For 15 crystals of two elements, the elastic constant C11, volume per atom, Poisson's ratio and elastic constant C12 were calculated with PET-MAD-S 1.6 using UPET, and the results are given below.

```
crystal   structure  C11 (GPa)  volume per atom (Å³)  Poisson's ratio  C12 (GPa)
VN          WC type        624                   8.5           0.1628      140.6
YB2          P6/mmm        317                  12.2           0.1421       44.0
InF3      ReO3 type        245                  17.6           0.3351       27.0
NbAl2        P6/mmm        222                  16.1           0.2796      111.3
CoSi2      fluorite        220                  12.5           0.3324      137.4
LuH2       fluorite        195                  10.3           0.1336       39.4
Pd3Sn    Cu3Au type        188                  16.1           0.3229      107.2
Ge4C          I-4m2        183                  17.9           0.2511       41.1
Si7C          P-43m        171                  17.2           0.2397       73.5
CdS2           Pa-3         96                  21.3           0.3098       45.0
CaPd      CsCl type         92                  21.4           0.3318       48.6
SiSn          P-3m1         82                  27.0           0.2962       35.3
YMg2         P6/mmm         80                  26.5           0.2296       18.5
Ga3Te4        Fd-3m         52                  29.0           0.3684       42.7
LiI       rock salt         38                  26.8           0.2113       12.5
```

Ga3Te4 had the largest volume per atom in the table (29.0 Å³), and VN had the smallest volume per atom (8.5 Å³). As a tendency, the volume per atom was smaller for crystals with a higher elastic constant C11. InF3 and LuH2 did not follow this tendency. InF3 had the higher elastic constant C11 of the two (245 GPa against 195 GPa), but its volume per atom of 17.6 Å³ was larger than the 10.3 Å³ of LuH2.